For 12 single layers that contain sulfur, the table gives mean nearest-neighbour distance and ionisation energy. The values come from PBEsol calculations that I run in VASP.

```
crystal     mean nearest-neighbour distance (Å)  ionisation energy (eV)
Bi6Te6SeS2                               3.0081                     5.4
SnPbSeS                                  2.6672                     4.2
ZrHf2Se4S2                               2.5812                     5.6
HfSnSeS3                                 2.5641                     6.3
ZrSnS4                                   2.5468                     6.5
GeSnSe3S                                 2.5358                     5.9
WTeS                                     2.5137                     4.8
Hf3TiS8                                  2.4692                     6.1
NbSeSBr2                                 2.4412                     5.2
W3Se2S4                                  2.4252                     5.5
Ga4Se3S                                  2.4073                     6.0
PbSO3                                    1.6960                     5.8
```

I see no clear relation between the mean nearest-neighbour distance and the ionisation energy in this table. ZrSnS4 and WTeS have nearly the same mean nearest-neighbour distance, 2.5468 Å and 2.5137 Å, but their ionisation energy differs clearly: 6.5 eV against 4.8 eV. The mean nearest-neighbour distance ranges from 1.6960 Å for PbSO3 up to 3.0081 Å for Bi6Te6SeS2.